Computed shear modulus and minimum optical phonon frequency: crystals of space group P-62m

The shear modulus and minimum optical phonon frequency of 18 crystals of space group P-62m in this table come from PET-OMAD-S calculations in UPET.

<table>
<tr><th>crystal</th><th>shear modulus (GPa)</th><th>min. optical phonon at Γ (cm⁻¹)</th></tr>
<tr><td>Na2Nb3TeS6</td><td>20</td><td>19.28</td></tr>
<tr><td>Mg4PBr5</td><td>10</td><td>41.28</td></tr>
<tr><td>YGaSn</td><td>20</td><td>43.25</td></tr>
<tr><td>HfAgSn</td><td>28</td><td>45.32</td></tr>
<tr><td>PdPtSi</td><td>56</td><td>53.78</td></tr>
<tr><td>CaAgGe</td><td>28</td><td>74.95</td></tr>
<tr><td>Pt5Mo</td><td>78</td><td>75.08</td></tr>
<tr><td>Hf3Bi2S3</td><td>41</td><td>79.67</td></tr>
<tr><td>TaMoSi</td><td>115</td><td>85.28</td></tr>
<tr><td>SrAs</td><td>23</td><td>85.80</td></tr>
<tr><td>Re3Sb2S3</td><td>66</td><td>88.53</td></tr>
<tr><td>NaSrP</td><td>28</td><td>89.17</td></tr>
<tr><td>HfMoSi</td><td>91</td><td>90.47</td></tr>
<tr><td>PdWGe</td><td>79</td><td>101.76</td></tr>
<tr><td>NbMoSi</td><td>106</td><td>109.89</td></tr>
<tr><td>NaCaP</td><td>30</td><td>129.39</td></tr>
<tr><td>Rh5Mo</td><td>134</td><td>163.55</td></tr>
<tr><td>TaNb3V2N6</td><td>204</td><td>189.66</td></tr>
</table>

A higher shear modulus is mostly found in crystals whose minimum optical phonon frequency is higher. NaCaP does not fit this trend. Its minimum optical phonon frequency is higher than that of TaMoSi (129.39 cm⁻¹ against 85.28 cm⁻¹), yet its shear modulus is lower (30 GPa against 115 GPa). The minimum optical phonon frequency barely separates TaMoSi from SrAs (85.28 cm⁻¹, 85.80 cm⁻¹). The shear modulus does: 115 GPa for TaMoSi, 23 GPa for SrAs.